Below you will find 9 films that contain zinc with their electron affinity, minimum direct gap and ionisation energy, all of them computed with PBE in GPAW 26.7.0 with local orbitals. These values were computed on structures that had already been relaxed with PBEsol.

```
crystal         crystal structure                    film  electron affinity (eV)  minimum direct gap (eV)  ionisation energy (eV)
ZnO(001)                rock salt                   4.3 Å                     4.4                     2.31                    5.24
ZnSe(110)             zinc blende                   8.0 Å                     3.7                     2.01                    5.69
CaZn2Sb2(0001)                  –  8 Å, Zn at the surface                     4.8                     0.32                    5.10
Na2Zn2S3(010)              P2_1/c                   3.5 Å                     2.1                     2.61                    4.74
ZnCdSe2(11-20)               P3m1                   4.1 Å                     3.3                     2.63                    5.91
ZnBeS2(11-20)                 R3m                   3.6 Å                     2.4                     4.04                    6.45
TiZnO3(10-11)                 R-3                   8.4 Å                     4.0                     2.73                    6.69
MgZnHgTe3(100)               Imm2                   6.7 Å                     3.7                     1.36                    5.09
MgZnO2(100)                Pmn2_1                   8.2 Å                     3.6                     2.19                    5.77
```

Looking down the columns, the crystals with the larger minimum direct gap usually also have the higher ionisation energy. This does not hold for Na2Zn2S3(010) and ZnSe(110). Although Na2Zn2S3(010) has a larger minimum direct gap, 2.61 eV against 2.01 eV, its ionisation energy of 4.74 eV is lower than the 5.69 eV of ZnSe(110).